Computed effective electron mass, mean nearest-neighbour distance and minimum direct gap of crystals of four elements

Listed below are 19 crystals of four elements. For each, the effective electron mass, mean nearest-neighbour distance and minimum direct gap were obtained by calculation with vdW-DF-cx in SIESTA 5.4.2.

| crystal | electron mass (mₑ) | mean nearest-neighbour distance (Å) | minimum direct gap (eV) |
|---|---|---|---|
| GaIn3Se3S (P3m1) | 0.07 | 2.605 | 0.3 |
| LaYAl2Se6 (R32) | 0.73 | 2.603 | 0.7 |
| MgZn2CdO4 (Amm2) | 0.18 | 2.002 | 0.8 |
| MgIn2GeN4 (I-4) | 0.10 | 2.000 | 0.8 |
| Sc2AlInN4 (P4/mmm) | 0.29 | 2.117 | 0.8 |
| TiZnCu2S4 (I-42m) | 1.12 | 2.293 | 0.9 |
| CdHgPBr (Pmm2) | 0.13 | 2.557 | 1.0 |
| ScInCS (P3m1) | 1.26 | 2.221 | 1.1 |
| LiHfAlPd (F-43m) | 0.90 | 2.728 | 1.2 |
| LiLa4AuO8 (Cmmm) | 0.58 | 2.114 | 1.6 |
| Sc2GaInS6 (R3) | 1.13 | 2.489 | 1.7 |
| MgZnSeS (R3m) | 0.16 | 2.415 | 2.0 |
| TiHgCl2O2 (Pmm2) | 0.84 | 2.177 | 2.0 |
| Mg3Zn2CdS6 (Pm) | 0.20 | 2.414 | 2.2 |
| LiNbSe2O7 (Cmcm) | 0.88 | 1.852 | 2.4 |
| Sc2GaInO6 (R3) | 0.43 | 2.032 | 3.0 |
| Sc2GeSnO7 (Cm) | 0.50 | 1.907 | 3.1 |
| ZnAl4CdO8 (F-43m) | 0.31 | 1.952 | 3.2 |
| La2AlInO6 (R-3) | 0.64 | 2.040 | 4.1 |

The effective electron mass ranges from 0.07 mₑ for GaIn3Se3S to 1.26 mₑ for ScInCS. A relation between the effective electron mass and the minimum direct gap is not apparent from these data. The 4 crystals that contain magnesium have a mean effective electron mass of 0.16 mₑ. For the remaining crystals the mean is 0.65 mₑ. Calculations of this kind do not establish whether all of these crystals can be made. Some of them exist only on paper.